## Density of states near the Fermi level and work function of films with (111) faces

This table gives calculated values of density of states near the Fermi level and work function for 17 films with (111) faces. The calculations were done with LDA in VASP. A separate method, PBEsol, was used to relax the crystal structures before these calculations were run.

```json
[
  {"crystal": "Ti2Ni(111)", "crystal structure": "–", "film": "10 Å, Ti at the surface", "DOS within 0.2 eV of the Fermi level (states/eV per atom)": 1.792, "work function (eV)": 3.160},
  {"crystal": "Ta2V7(111)", "crystal structure": "–", "film": "8 Å, Ta at the surface", "DOS within 0.2 eV of the Fermi level (states/eV per atom)": 1.472, "work function (eV)": 3.664},
  {"crystal": "Ti4Ta2Ni3(111)", "crystal structure": "–", "film": "10 Å, Ta at the surface", "DOS within 0.2 eV of the Fermi level (states/eV per atom)": 1.889, "work function (eV)": 3.741},
  {"crystal": "V(111)", "crystal structure": "–", "film": "8 Å, V at the surface", "DOS within 0.2 eV of the Fermi level (states/eV per atom)": 1.486, "work function (eV)": 4.029},
  {"crystal": "AuSn2(111)", "crystal structure": "fluorite", "film": "7.7 Å", "DOS within 0.2 eV of the Fermi level (states/eV per atom)": 0.448, "work function (eV)": 4.206},
  {"crystal": "LiZn(111)", "crystal structure": "–", "film": "14 Å, Zn at the surface", "DOS within 0.2 eV of the Fermi level (states/eV per atom)": 0.407, "work function (eV)": 4.236},
  {"crystal": "Li2Al3Au3(111)", "crystal structure": "–", "film": "9 Å, Al at the surface", "DOS within 0.2 eV of the Fermi level (states/eV per atom)": 0.371, "work function (eV)": 4.258},
  {"crystal": "Fe(111)", "crystal structure": "bcc", "film": "4.0 Å", "DOS within 0.2 eV of the Fermi level (states/eV per atom)": 1.369, "work function (eV)": 4.316},
  {"crystal": "ScIn3(111)", "crystal structure": "Cu3Au type", "film": "12.9 Å", "DOS within 0.2 eV of the Fermi level (states/eV per atom)": 0.567, "work function (eV)": 4.319},
  {"crystal": "ScAl3(111)", "crystal structure": "Cu3Au type", "film": "7.1 Å", "DOS within 0.2 eV of the Fermi level (states/eV per atom)": 0.580, "work function (eV)": 4.415},
  {"crystal": "TiAl3(111)", "crystal structure": "–", "film": "9 Å, Al at the surface", "DOS within 0.2 eV of the Fermi level (states/eV per atom)": 0.434, "work function (eV)": 4.562},
  {"crystal": "Ti2Al3Ir3(111)", "crystal structure": "–", "film": "9 Å, Ir at the surface", "DOS within 0.2 eV of the Fermi level (states/eV per atom)": 0.765, "work function (eV)": 4.800},
  {"crystal": "RuGe2(111)", "crystal structure": "–", "film": "14 Å, Ge at the surface", "DOS within 0.2 eV of the Fermi level (states/eV per atom)": 0.640, "work function (eV)": 4.875},
  {"crystal": "MgPd3(111)", "crystal structure": "Cu3Au type", "film": "6.8 Å", "DOS within 0.2 eV of the Fermi level (states/eV per atom)": 1.132, "work function (eV)": 5.003},
  {"crystal": "Ti4Ni3Cu2(111)", "crystal structure": "–", "film": "10 Å, Cu at the surface", "DOS within 0.2 eV of the Fermi level (states/eV per atom)": 1.137, "work function (eV)": 5.089},
  {"crystal": "TaCo3(111)", "crystal structure": "Cu3Au type", "film": "6.2 Å", "DOS within 0.2 eV of the Fermi level (states/eV per atom)": 1.827, "work function (eV)": 5.242},
  {"crystal": "CoSi2(111)", "crystal structure": "fluorite", "film": "18.4 Å", "DOS within 0.2 eV of the Fermi level (states/eV per atom)": 0.474, "work function (eV)": 5.303}
]
```

Of the crystals in the table, Ti4Ta2Ni3(111) has the highest density of states near the Fermi level, at 1.889 states/eV per atom, and Li2Al3Au3(111) has the lowest, at 0.371 states/eV per atom. Knowing the work function of a crystal in this table tells us little about its density of states near the Fermi level. Two crystals can share nearly the same work function and still differ in density of states near the Fermi level: Li2Al3Au3(111) has 4.258 eV and 0.371 states/eV per atom, while Fe(111) has 4.316 eV and 1.369 states/eV per atom.